## Computed density of states near the Fermi level, volume per atom and minimum optical phonon frequency for crystals that contain niobium

So we have 14 crystals that contain niobium. For each, the table shows the density of states near the Fermi level, volume per atom and minimum optical phonon frequency, calculated with PBE. The code was the unnamed code.

| crystal | DOS within 0.2 eV of the Fermi level (states/eV per atom) | volume per atom (Å³) | min. optical phonon at Γ (cm⁻¹) |
|---|---|---|---|
| NbWO5 (I4mm) | 0.28 | 18.64 | 39 |
| NbGe2 (I4/mmm) | 0.32 | 16.56 | 154 |
| TaNbRu2 (P4/mmm) | 0.87 | 16.08 | 105 |
| HfTi2NbSi4 (Pmmm) | 0.59 | 15.76 | -43 |
| TiNbSi2Ge2 (F222) | 0.29 | 15.37 | 121 |
| NbIr3 (Cu3Au type) | 0.40 | 15.08 | 131 |
| NbRh3 (Cu3Au type) | 0.59 | 14.73 | 143 |
| NbAl2Ni (I4/mmm) | 0.84 | 14.66 | 125 |
| NbVSi2 (Pmmm) | 0.64 | 14.52 | -129 |
| CaNbO3 (cubic perovskite) | 0.25 | 13.01 | -91 |
| ScNbB2 (Pmn2_1) | 0.59 | 12.23 | 168 |
| ZrHfNbN3 (P3m1) | 0.37 | 11.55 | 77 |
| ZrNbN2 (P-6m2) | 0.39 | 11.37 | 155 |
| Ti2Nb3N5 (R-3m) | 0.46 | 10.32 | 113 |

In this set of crystals, the minimum optical phonon frequency and the volume per atom don't show a clear connection. Which crystal has the highest minimum optical phonon frequency? That's ScNbB2, at 168 cm⁻¹. The lowest belongs to NbVSi2, at -129 cm⁻¹. Compare NbGe2 and ZrNbN2. The minimum optical phonon frequency is almost the same, 154 cm⁻¹ and 155 cm⁻¹. The volume per atom isn't: 16.56 Å³ against 11.37 Å³.

Let's read the phonon table. Any frequency below zero is an imaginary frequency. When one shows up, this form of the structure is not stable.